## Computed c-axis product of resistivity and mean free path, density of states near the Fermi level and Drude plasma energy of crystals of two elements

This table holds c-axis product of resistivity and mean free path, density of states near the Fermi level and Drude plasma energy of 8 crystals of two elements. None of it is measured. I calculated everything with PBE in SIESTA 5.4.2. The structures were relaxed beforehand with PBEsol.

| crystal | structure | c-axis product of resistivity and mean free path (×10⁻¹⁶ Ω m²) | DOS within 0.2 eV of the Fermi level (states/eV per atom) | Drude plasma energy (eV) |
|---|---|---|---|---|
| MoSi2 | I4/mmm | 43.6 | 0.1 | 2.4 |
| TaN | NiAs type | 16.2 | 0.2 | 4.9 |
| LaHg2 | P6/mmm | 7.7 | 0.7 | 5.1 |
| CuRh | P3m1 | 8.7 | 1.0 | 5.8 |
| NaHg2 | P6/mmm | 10.0 | 0.3 | 6.9 |
| AlCu | P3m1 | 9.7 | 0.3 | 6.9 |
| NiRu | R-3m | 4.9 | 1.3 | 7.5 |
| IrRu | R-3m | 4.3 | 0.9 | 9.9 |

The density of states near the Fermi level and the c-axis product of resistivity and mean free path tend to move in opposite directions here. One exception: CuRh has a higher density of states near the Fermi level than LaHg2, 1.0 states/eV per atom against 0.7 states/eV per atom, but its c-axis product of resistivity and mean free path is larger, 8.7 ×10⁻¹⁶ Ω m² against 7.7 ×10⁻¹⁶ Ω m². MoSi2 has the largest c-axis product of resistivity and mean free path in the table, 43.6 ×10⁻¹⁶ Ω m². IrRu has the smallest, 4.3 ×10⁻¹⁶ Ω m².